Crystals of three elements: maximum zone-centre phonon frequency without LO shift, volume per atom, minimum optical phonon frequency and density

All of the numbers in the following table come from calculations with SevenNet-l3i5, run in SevenNet 0.13.0. They give the maximum zone-centre phonon frequency without LO shift, volume per atom, minimum optical phonon frequency and density of 12 crystals of three elements.

| crystal | structure | max. phonon at Γ, no LO shift (cm⁻¹) | volume per atom (Å³) | min. optical phonon at Γ (cm⁻¹) | density (g/cm³) |
|---|---|---|---|---|---|
| Zr6P5C | C2/m | 513.7 | 17.629 | 80.0 | 5.61 |
| AlCoCu2 | Cmmm | 367.8 | 12.233 | 119.5 | 7.23 |
| CaPd2As2 | I4/mmm | 237.8 | 19.495 | 14.6 | 6.86 |
| Mn2SiO4 | spinel | 772.5 | 11.049 | 62.8 | 4.34 |
| Al3Co2Ag2 | Cm | 398.0 | 15.111 | 70.0 | 6.51 |
| Zn2CuO3 | Imm2 | 472.0 | 12.228 | 77.2 | 5.48 |
| CoNiB2 | Amm2 | 690.6 | 7.924 | 176.3 | 7.30 |
| LiSbF6 | R-3 | 634.0 | 16.215 | −108.0 | 3.11 |
| Co2NiCu | I4/mmm | 303.9 | 11.103 | 185.6 | 8.98 |
| SrHg2Si2 | Imm2 | 305.1 | 23.340 | −55.8 | 7.75 |
| Co9PdPt2 | P4/mmm | 246.9 | 12.209 | −72.8 | 11.64 |
| Co4SiGe3 | Cm | 368.9 | 13.110 | 105.0 | 7.63 |

As a rule of thumb for this table, a higher maximum zone-centre phonon frequency without LO shift mostly comes with a lower density, even if not every pair of crystals follows it. We should not expect the rule to hold for every pair. For CoNiB2 and Al3Co2Ag2, the maximum zone-centre phonon frequency without LO shift values are 690.6 cm⁻¹ and 398.0 cm⁻¹, so CoNiB2 has the higher one, but the density values are 7.30 g/cm³ and 6.51 g/cm³, and the density of CoNiB2 is higher. The tendency also fails for SrHg2Si2 compared with CaPd2As2. Here SrHg2Si2 is the crystal with the higher maximum zone-centre phonon frequency without LO shift (305.1 cm⁻¹ versus 237.8 cm⁻¹), and still its density is higher, since it comes to 7.75 g/cm³, whereas CaPd2As2 has 6.86 g/cm³. Of all the crystals listed, Co9PdPt2 has the highest density (11.64 g/cm³) and LiSbF6 the lowest (3.11 g/cm³). In this table a negative phonon frequency should be read as an imaginary one. When a structure has an imaginary frequency, it is not stable in this form.